Here we have 11 crystals that contain oxygen. Their volume per atom and density were computed with PBE, using VASP. The mean atomic mass simply comes from the formula and is not an output of the calculations.

| crystal | mean atomic mass (u) | volume per atom (Å³) | density (g/cm³) |
|---|---|---|---|
| SnBi2O (P-3m1) | 138.2 | 23.45 | 9.78 |
| K2ZrO2 (Immm) | 40.3 | 32.24 | 2.08 |
| Mg2Zn3O5 (I4/mmm) | 32.5 | 9.95 | 5.42 |
| GeSn2O2 (I4/mmm) | 68.4 | 17.33 | 6.55 |
| In2CuO4 (I4/mmm) | 51.0 | 11.97 | 7.08 |
| Tl3BiO4 (P1) | 110.8 | 19.09 | 9.63 |
| Na2SrO2 (P-3m1) | 33.1 | 15.65 | 3.51 |
| SrO (NiAs type) | 51.8 | 17.39 | 4.95 |
| HfSi3O2 (Cmcm) | 49.1 | 14.36 | 5.68 |
| LuYO (P-3m1) | 93.3 | 23.09 | 6.71 |
| AlO6 (P-3m1) | 17.6 | 11.91 | 2.45 |

Looking at the volume per atom, K2ZrO2 sits at the top with 32.24 Å³, while Mg2Zn3O5 is at the bottom with 9.95 Å³. The volume per atom and the mean atomic mass tend to go up together: where the volume per atom is larger, the mean atomic mass is mostly higher as well. Look at K2ZrO2 and GeSn2O2 to see that the rule is not strict: K2ZrO2 has a larger volume per atom (32.24 Å³ against 17.33 Å³), but a lower mean atomic mass (40.3 u against 68.4 u). A further counterexample: Na2SrO2 has a larger volume per atom than In2CuO4, 15.65 Å³ compared with 11.97 Å³, and still its mean atomic mass (33.1 u) is lower than that of In2CuO4 (51.0 u). The volumes here come from PBE, which usually makes them slightly larger than measured and the densities slightly too low.